**Table of volume per atom, band gap and formation energy for crystals that contain selenium**

This log entry collects the volume per atom, band gap and formation energy of 9 crystals that contain selenium, calculated at the HSE06 level in the unnamed plane-wave code. The mean atomic mass follows from the formula alone and is not an output of the runs.

```
crystal        structure  volume per atom (Å³)  mean atomic mass (u)  band gap (eV)  formation energy (eV/atom)
Ta2Se5              C2/c                 24.79                 108.1            0.4                       -0.61
ZnHgSe2           Pna2_1                 26.09                 106.0            1.0                       -0.58
La2Se3             P-3m1                 30.24                 102.9            2.5                       -2.21
Cu2HgGeTeSeS2         Cm                 23.07                  83.9            0.8                       -0.33
Zn3Hg2SeS4         I-4m2                 22.80                  80.5            1.2                       -0.67
ZnGaAgSe3             Cm                 24.49                  80.0            1.1                       -0.66
Ga2TeSeS              Cc                 27.88                  75.6            2.8                       -0.66
Al2Ag2Se3S            C2                 23.89                  67.3            2.5                       -0.80
GaCuSeS               Cc                 20.49                  61.1            1.7                       -0.68
```

Cu2HgGeTeSeS2 has the highest formation energy of the set, -0.33 eV/atom, while the lowest formation energy is that of La2Se3, -2.21 eV/atom. Sorting by band gap roughly reverses the order by formation energy, with a larger band gap usually meaning a lower formation energy. Not every pair follows the tendency. The band gap of Ga2TeSeS is larger than that of GaCuSeS (2.8 eV versus 1.7 eV), while its formation energy of -0.66 eV/atom is higher than the -0.68 eV/atom of GaCuSeS.